## Change in volume per atom and distance to the site's neighbours of point defects in crystals that contain germanium

Below are 16 point defects in crystals that contain germanium. For each, change in volume per atom and distance to the site's neighbours were computed with PET-OMAD-S in UPET.

```
crystal    crystal structure                                            defect  change in volume (%)  mean distance to neighbours (Å)
GeO2                  rutile                                           12.5% F                  6.66                           2.1060
Si3GeO8                 Cmmm                                          16.7% Sb                  6.53                           1.9669
Si6GeC3                   Cm                        Al-doped, cell of 30 atoms                  5.56                           2.3410
NaGe5                P-42_1m                                            10% In                  4.24                           2.9252
WSiGe                   I4mm                                            20% Sb                  3.28                           2.7451
SiGe                   P-3m1  25% Ga, −1.2% biaxial strain in the (0001) plane                  2.23                           2.4269
RbLaGe2O6             P4/mmm                                           16.7% N                  2.19                           1.9562
Ag2GeTeS2               Imm2                                            25% Cd                  1.92                           2.6271
Si3GeC6                   Cm                                          8.33% Ga                  0.81                           2.1950
Si3Ge                    R3m                        Al-doped, cell of 28 atoms                  0.70                           2.4186
Ti2Si3Ge                  C2                                          8.33% As                  0.66                           2.7122
Si5Ge3                    Pm                        Ga-doped, cell of 32 atoms                  0.44                           2.3931
Si9GeC2                 P3m1                                          2.78% As                  0.17                           2.3603
Si7Ge                     R3                        Ga-doped, cell of 32 atoms                 -0.13                           2.4088
Si2GeC                  Pmm2                                           12.5% P                 -0.42                           2.2985
Pt4Si3Ge                  Pm                        Cu-doped, cell of 32 atoms                 -0.64                           2.6398
```

GeO2 with 12.5% F has the largest change in volume per atom in the table, 6.66 %. Cu-doped Pt4Si3Ge has the smallest change in volume per atom, -0.64 %. The distance to the site's neighbours does not follow the change in volume per atom in any clear way.